### Calculated effective electron mass and density of crystals of four elements

We calculate the effective electron mass and density of 10 crystals of four elements with PBE+D3(BJ), using VASP, and collect the results in the table below.

```
crystal     structure  electron mass (mₑ)  density (g/cm³)
W3MoSe6S2        P3m1                0.52              8.5
Ta2PdBr3N3         Cm                2.39              7.6
HgPbTeSe       P6_3mc                0.61              7.2
AgSbBr2F2      Pmn2_1                0.36              5.5
CuSbP2Se6       P-31c                0.13              5.1
MgPbI2Br2        Pmm2                0.98              4.5
MgZnBr3Cl         P-1                0.38              4.1
AgPH2O2          C2/m                0.73              3.6
AlPSe2S2          P-4                0.81              3.1
Al2SbPO8         P222                0.71              3.1
```

A mean density of 3.7 g/cm³ holds for the 4 crystals that contain phosphorus, against 6.2 g/cm³ for the remaining ones. In this table, density and effective electron mass show no clear relation.